### Computed effective electron mass and band gap of selected crystals that contain cadmium

The calculations used PBE as implemented in VASP. They were carried out for 15 crystals that contain cadmium. The table gives the resulting effective electron mass and band gap. Structures were not relaxed in this step. They had been relaxed beforehand with PBEsol.

\begin{tabular}{lrrr}
\hline
crystal & structure & electron mass (mₑ) & band gap (eV) \\
\hline
ZnCd3Te2Se2 & Pm & 0.072 & 0.49 \\
MnCdTeSe & Cm & 0.149 & 0.50 \\
ZnCd3Se2S2 & Pm & 0.104 & 0.75 \\
CdSnO3 & C2/m & 0.203 & 0.84 \\
Zn3Cd3Te2Se3S & Cm & 0.087 & 0.96 \\
HfCd2SnO6 & P4/m & 0.222 & 1.09 \\
Mg3Cd2O5 & Immm & 0.261 & 1.45 \\
ZnCdSi2S6 & R3 & 0.581 & 1.49 \\
Mg2ZnCdO4 & R-3m & 0.257 & 1.83 \\
La2TiCdO6 & Fm-3m & 0.844 & 2.03 \\
Li2CdSnS4 & Pmn2\_1 & 0.273 & 2.06 \\
ZnCdMo2O8 & P2 & 1.500 & 2.28 \\
Li2CdSiSe4 & I-4 & 0.265 & 2.48 \\
MgTiCdSnO6 & R3 & 0.474 & 2.64 \\
ZnCdSi2O6 & R3 & 0.319 & 3.08 \\
\hline
\end{tabular}

- ZnCdMo2O8 has the largest effective electron mass of the table, 1.500 mₑ. ZnCd3Te2Se2 has the smallest, 0.072 mₑ.
- Where the band gap is larger, the effective electron mass is mostly larger too.
- Li2CdSiSe4 does not fit this pattern when set beside ZnCdSi2S6. Its band gap is larger, 2.48 eV against 1.49 eV. Its effective electron mass is smaller, 0.265 mₑ against 0.581 mₑ.
- Taken together, the 5 crystals that contain selenium average 0.135 mₑ in effective electron mass. The remaining crystals average 0.493 mₑ.